Calculated formation energy, density and volume per atom for crystals of three elements

The table lists the formation energy, density and volume per atom of 12 crystals of three elements, calculated with PBEsol in SIESTA. Unlike the other columns, the mean atomic mass is fixed by the formula alone.

```
crystal      structure  formation energy (eV/atom)  density (g/cm³)  mean atomic mass (u)  volume per atom (Å³)
NaNbS3            Amm2                     -1.0332            3.191                 42.42                 22.07
CsClO4           F-43m                     -0.6995            3.253                 38.73                 19.77
Mg4GaSb           R-3m                     -0.2089            3.288                 48.12                 24.30
Ca2Ti2O5        P4/mmm                     -3.1137            3.955                 28.43                 11.94
NaScSn    half-Heusler                      0.1523            4.097                 62.22                 25.22
Li2CdSn        Heusler                     -0.3618            5.624                 61.25                 18.09
Nb3WO8            Cmmm                     -2.5133            7.097                 49.21                 11.51
Al3WN2            Imm2                     -0.3849            7.127                 48.80                 11.37
MnCuSb           I-4m2                      0.2252            7.343                 80.08                 18.11
HfSnO4          Pmn2_1                     -2.6508            8.014                 60.20                 12.47
AlCuPt            Imma                     -0.4103           11.824                 95.20                 13.37
RuWMo2         Heusler                      0.1921           13.085                119.20                 15.13
```

Of all entries, RuWMo2 has the highest density (13.085 g/cm³) and NaNbS3 the lowest density (3.191 g/cm³). Compared pair by pair, the crystal whose mean atomic mass is higher usually has the higher density too.

NaScSn and Al3WN2 go against this tendency. NaScSn has the higher mean atomic mass (62.22 u against 48.80 u), yet its density is lower: 4.097 g/cm³ against 7.127 g/cm³. Comparing NaScSn with Al3WN2, the heavier atoms point to a higher density for NaScSn. The larger volume per atom of NaScSn, 25.22 Å³ against 11.37 Å³, reverses this and makes NaScSn the less dense crystal. The same happens with NaNbS3 and Ca2Ti2O5: NaNbS3 has the higher mean atomic mass, 42.42 u versus 28.43 u, while its density, 3.191 g/cm³, is lower than that of Ca2Ti2O5, 3.955 g/cm³. Density is mean atomic mass over volume per atom. The atoms of NaNbS3 are heavier than those of Ca2Ti2O5, but the volume per atom of 22.07 Å³ against 11.94 Å³ is larger by more, so NaNbS3 is less dense. The 3 crystals that contain tungsten have a mean density of 9.103 g/cm³, the others a mean of 5.621 g/cm³.